Table of maximum gap near the Fermi level, distance to the site's neighbours and change in volume per atom for point defects in crystals that contain selenium

For 8 point defects in crystals that contain selenium, the maximum gap near the Fermi level, distance to the site's neighbours and change in volume per atom were calculated with PBE+D3(BJ) using Quantum ESPRESSO 7.5, and the results are collected below.

```
crystal	crystal structure	defect	max. gap near the Fermi level (eV)	mean distance to neighbours (Å)	change in volume (%)
GaIn3Se2S2	P3m1	I-doped, cell of 32 atoms	0.6	2.82	1.8
GaInSe2	R3m	Te-doped, cell of 28 atoms	0.3	2.80	1.7
SeO2	Pmc2_1	N-doped, cell of 24 atoms	2.3	1.74	0.3
Bi3Te2Se	P3m1	25% S	0.2	2.82	-0.6
InSb3Te3Se3	R3m	16.7% Sn	0.3	2.93	-0.8
Hg3SeS2	C2	P-doped, cell of 24 atoms	0.7	2.43	-1.9
Bi2TeSe2	R-3m	25% As	0.4	2.82	-2.3
GaInTeSe	R3m	25% Hg, −2.4% biaxial strain in the (0001) plane	0.4	2.66	-2.8
```

In general, where the maximum gap near the Fermi level is larger, the distance to the site's neighbours is smaller, with some exceptions. It does not hold for I-doped GaIn3Se2S2 and Te-doped GaInSe2. Here the crystal with the larger maximum gap near the Fermi level, I-doped GaIn3Se2S2 (0.6 eV against 0.3 eV), is also the one whose distance to the site's neighbours is larger (2.82 Å against 2.80 Å).